# Calculated band gap, maximum atomic spin moment, volume per atom and formation energy for crystals that contain chlorine

Here are the band gap, maximum atomic spin moment, volume per atom and formation energy for 9 crystals that contain chlorine. All values were calculated with r2SCAN+D3(BJ), using VASP.

```
crystal             band gap (eV)  max. spin moment of an atom (μB)  volume per atom (Å³)  formation energy (eV/atom)
MnH4Cl2O2 (C2/m)            2.949                             4.548                12.451                      -1.294
Cd2FeClO3 (P4/nmm)          0.000                             3.941                13.758                      -1.270
Ca2FeClO3 (P4/nmm)          0.000                             3.930                14.163                      -2.638
MnH4SCl2O (C2)              2.929                             4.533                14.644                      -0.959
Sr2FeClO3 (P4/nmm)          0.000                             3.998                15.677                      -2.668
VClO (Pmmn)                 0.175                             1.875                16.304                      -2.224
MnH4S2Cl2 (C2/m)            2.541                             4.511                16.386                      -0.658
CuCl2 (C2/m)                0.660                             0.550                21.147                      -0.748
VI2Cl2 (Cmmm)               0.455                             1.190                28.837                      -1.094
```

The smallest maximum atomic spin moment belongs to CuCl2, at 0.550 μB. The largest belongs to MnH4Cl2O2, at 4.548 μB. As a rule, a larger maximum atomic spin moment goes with a smaller volume per atom in this table, with some exceptions.

Compare MnH4S2Cl2 and Ca2FeClO3: the maximum atomic spin moment is larger for MnH4S2Cl2 (4.511 μB, against 3.930 μB), but the volume per atom is larger (16.386 Å³, against 14.163 Å³). Of MnH4SCl2O and Cd2FeClO3, MnH4SCl2O has the larger maximum atomic spin moment, 4.533 μB to 3.941 μB, and still its volume per atom (14.644 Å³) is larger than that of Cd2FeClO3 (13.758 Å³). So this pair breaks the tendency too. The 3 crystals that contain hydrogen have a mean maximum atomic spin moment of 4.531 μB, the others one of 2.581 μB.